## Comparing crystals that contain zinc by minimum optical phonon frequency and elastic constant C12

The table brings together 9 crystals that contain zinc and their minimum optical phonon frequency and elastic constant C12, every figure the result of a calculation with PBE, run in the unnamed code.

```
crystal            min. optical phonon at Γ (cm⁻¹)  C12 (GPa)
TiZn2Ni2Au (P4mm)                               69      146.6
ZnNi3O4 (Pm-3n)                               -279      126.3
MgZnO2 (P3m1)                                  129       99.9
Mg4ZnO5 (R-3m)                                 103       82.9
LiZnCu2 (P4/mmm)                               145       70.3
ZnCd2Ag (Heusler)                               86       67.1
Mg5ZnSe6 (R3)                                   56       37.8
TiZnSeC (R3m)                                   81       36.9
CaZnPI (R3m)                                    66       20.1
```

The minimum optical phonon frequency spans the range from -279 cm⁻¹ for ZnNi3O4 to 145 cm⁻¹ for LiZnCu2. Knowing the elastic constant C12 of a crystal in this table tells one little about its minimum optical phonon frequency.

A negative entry among the phonon frequencies below should be read as an imaginary frequency. Its presence means that this form of the structure is not stable.